We start from a table of 6 films with (10-10) faces. For each one it gives the density of states near the Fermi level and work function, as calculated with rev-vdW-DF2 in VASP. Before these calculations, the structures were relaxed with a different method, PBE.

```
crystal,crystal structure,film,DOS within 0.2 eV of the Fermi level (states/eV per atom),work function (eV)
NbN(10-10),NiAs type,5.2 Å,0.80,3.820
MnBi(10-10),NiAs type,14.9 Å,0.52,4.517
PdTe2(10-10),CdI2 type,7.1 Å,0.26,5.003
Lu2Sc4V3N9(10-10),–,"8 Å, Lu at the surface",0.40,3.614
TaNb2N3(10-10),–,"8 Å, Ta at the surface",0.48,4.223
Sc2VN3(10-10),–,"8 Å, Sc at the surface",0.48,3.267
```

Looking down the density of states near the Fermi level column, the largest value belongs to NbN(10-10) (0.80 states/eV per atom) and the smallest to PdTe2(10-10) (0.26 states/eV per atom). For this set, the work function and the density of states near the Fermi level appear to be unrelated.